Worked example: maximum atomic spin moment and maximum gap near the Fermi level of point defects in crystals that contain hafnium

In the table that follows, each of 10 point defects in crystals that contain hafnium is listed with its maximum atomic spin moment and maximum gap near the Fermi level, as calculated in GPAW 26.7.0 with LDA. The calculations were done on structures relaxed beforehand with a separate method, PBE.

```
crystal    crystal structure                                                                 defect  max. spin moment of an atom (μB)  max. gap near the Fermi level (eV)
ZrHfO4                 P-4m2                                             La-doped, cell of 24 atoms                             0.060                               3.961
ZrHf2TiO8                 Pm                                             Cl-doped, cell of 24 atoms                             0.107                               3.044
HfSiC2                   R3m   Y-doped, +2.25% biaxial strain in the (0001) plane, cell of 28 atoms                             0.189                               1.014
HfTiSi2O8               Cmmm                                       F interstitial, cell of 25 atoms                             0.229                               1.359
HfSn3O8                 Pmmm                             Sn vacancy (site 3 of 3), cell of 23 atoms                             0.373                               1.508
ZrHf3O8                I-42m                             Hf vacancy (site 2 of 2), cell of 23 atoms                             0.386                               3.781
HfSnO4                  Cmmm  Sn vacancy, +1.6% biaxial strain in the (100) plane, cell of 23 atoms                             0.452                               2.402
ZrHfSi2O8              I-4m2                             Si vacancy (site 2 of 2), cell of 35 atoms                             0.500                               3.733
HfO2                  P2_1/c                                           Hf vacancy, cell of 23 atoms                             0.503                               3.688
Hf2SiGeO8                I-4                                             Nb-doped, cell of 24 atoms                             0.711                               2.788
```

The maximum atomic spin moment does not follow the maximum gap near the Fermi level in any obvious way here. The maximum atomic spin moment ranges from 0.060 μB for La-doped ZrHfO4 up to 0.711 μB for Nb-doped Hf2SiGeO8.